# Calculated density of states near the Fermi level and defect formation energy of titanium vacancies

This table contains 8 titanium vacancies together with their density of states near the Fermi level and defect formation energy. None of the values were taken from elsewhere, since I calculated all of them with r2SCAN in GPAW 26.7.0.

| crystal | crystal structure | defect | DOS within 0.4 eV of the Fermi level (states/eV per atom) | defect formation energy (eV) |
|---|---|---|---|---|
| HfTi5N6 | P2/m | Ti vacancy (site 3 of 3), cell of 23 atoms | 0.355 | 3.030 |
| Ti2Ga2PtRh | P-6m2 | Ti vacancy, cell of 35 atoms | 0.628 | 2.252 |
| Hf2TiC3 | P-3m1 | Ti vacancy, cell of 23 atoms | 0.266 | 9.541 |
| Ti5CN4 | C2/m | Ti vacancy (next to 2 C and 4 N), cell of 29 atoms | 0.288 | 4.299 |
| Ti5Si3 | P6_3/mcm | Ti vacancy (15-fold site), cell of 31 atoms | 0.657 | 2.471 |
| TiH2 | fluorite | Ti vacancy, cell of 47 atoms | 0.405 | 2.190 |
| Ti2N | P4_2/mnm | Ti vacancy, cell of 23 atoms | 0.557 | 1.667 |
| TiC | rock salt | Ti vacancy, cell of 31 atoms | 0.227 | 9.190 |

Crystals with a higher defect formation energy mostly have a lower density of states near the Fermi level, though this is a tendency and not a strict rule. An example that breaks the pattern is the Ti vacancy in Ti5Si3 compared with the Ti vacancy in TiH2. Its defect formation energy (2.471 eV) is higher than that of the Ti vacancy in TiH2 (2.190 eV), and still its density of states near the Fermi level (0.657 states/eV per atom) is higher than the 0.405 states/eV per atom of the Ti vacancy in TiH2. I split the table into the 3 crystals that contain carbon and the rest. The first group has a mean density of states near the Fermi level of 0.260 states/eV per atom, the second one of 0.520 states/eV per atom. The density of states near the Fermi level ranges from 0.227 states/eV per atom for the Ti vacancy in TiC to 0.657 states/eV per atom for the Ti vacancy in Ti5Si3.

Here the defects carry no charge, and their energies assume that atoms are exchanged with the pure elements.